Below are the change in volume per atom, distance to the site's neighbours and density of states near the Fermi level for 14 point defects in crystals that contain niobium. I obtained every value from r2SCAN+D3(BJ) calculations run in VASP 6.6.1.

| crystal | crystal structure | defect | change in volume (%) | mean distance to neighbours (Å) | DOS within 0.4 eV of the Fermi level (states/eV per atom) |
|---|---|---|---|---|---|
| NbMoSeS3 | P3m1 | 16.7% Cl | 0.67 | 2.57 | 0.55 |
| NbMoSe3S | P3m1 | 25% Ta | 0.06 | 2.52 | 0.35 |
| Nb2W2SeS7 | P3m1 | 4.76% Sb | 1.53 | 2.92 | 0.36 |
| NbW2MoS8 | Cm | 6.25% P | -0.40 | 2.41 | 0.32 |
| NbWS4 | P-6m2 | Fe-doped, cell of 24 atoms | -2.57 | 2.32 | 0.18 |
| NbSnS4 | P-3m1 | Al-doped, cell of 24 atoms | -4.03 | 2.42 | 0.43 |
| NbS2 | CdI2 type | 12.5% Se | 2.02 | 2.60 | 0.52 |
| Nb2W2Se7S | Pm | 14.3% Sb | 1.74 | 2.93 | 0.34 |
| NbSeS | Pm | 25% Bi | 8.51 | 2.80 | 0.41 |
| NbMoSe2S2 | P3m1 | I-doped, cell of 24 atoms | 2.15 | 2.82 | 0.27 |
| HfNbS4 | P-3m1 | 6.25% N | -3.14 | 2.04 | 0.38 |
| NbWSe4 | P-6m2 | 25% Bi | 4.82 | 3.07 | 0.22 |
| NbWMo2Se8 | P-6m2 | S-doped, cell of 36 atoms | -0.52 | 2.41 | 0.22 |
| NbW2MoSe8 | P-6m2 | 25% Bi | 3.50 | 2.89 | 0.29 |

Knowing the change in volume per atom of a crystal here tells me little about its density of states near the Fermi level. The density of states near the Fermi level ranges from 0.18 states/eV per atom for Fe-doped NbWS4 to 0.55 states/eV per atom for NbMoSeS3 with 16.7% Cl.